The table covers 11 crystals of space group P4mm that contain oxygen. Their mean nearest-neighbour distances were not measured but calculated, using AM05 as implemented in SIESTA. Unlike the other columns, the mean atomic mass came directly from the formula of each crystal.

```json
[
  {"crystal": "TiPbSeO2", "mean atomic mass (u)": 73.21, "mean nearest-neighbour distance (Å)": 2.1767},
  {"crystal": "TiPbSO2", "mean atomic mass (u)": 63.83, "mean nearest-neighbour distance (Å)": 2.1453},
  {"crystal": "Ba2ZrTiO6", "mean atomic mass (u)": 50.97, "mean nearest-neighbour distance (Å)": 2.1391},
  {"crystal": "BaTiO3", "mean atomic mass (u)": 46.64, "mean nearest-neighbour distance (Å)": 2.0879},
  {"crystal": "PbTiO3", "mean atomic mass (u)": 60.61, "mean nearest-neighbour distance (Å)": 2.0215},
  {"crystal": "CaTi2PbO6", "mean atomic mass (u)": 43.90, "mean nearest-neighbour distance (Å)": 2.0034},
  {"crystal": "CaTiO3", "mean atomic mass (u)": 27.19, "mean nearest-neighbour distance (Å)": 1.9849},
  {"crystal": "CoBiO3", "mean atomic mass (u)": 63.18, "mean nearest-neighbour distance (Å)": 1.9681},
  {"crystal": "TiSnO3", "mean atomic mass (u)": 42.91, "mean nearest-neighbour distance (Å)": 1.9617},
  {"crystal": "CoSbO3", "mean atomic mass (u)": 45.74, "mean nearest-neighbour distance (Å)": 1.9411},
  {"crystal": "CoAsO3", "mean atomic mass (u)": 36.37, "mean nearest-neighbour distance (Å)": 1.8893}
]
```

The mean nearest-neighbour distance ranged from 1.8893 Å for CoAsO3 to 2.1767 Å for TiPbSeO2. A higher mean atomic mass tended to go with a larger mean nearest-neighbour distance in this table. An example that did not follow was CoBiO3 against BaTiO3. The mean atomic mass was 63.18 u for CoBiO3 and 46.64 u for BaTiO3, yet the mean nearest-neighbour distance of CoBiO3 (1.9681 Å) was smaller than that of BaTiO3 (2.0879 Å). The series CoAsO3 1.8893 Å, CoSbO3 1.9411 Å, CoBiO3 1.9681 Å differed in only one element, taken from successive rows of one group, and its mean nearest-neighbour distance increased step by step.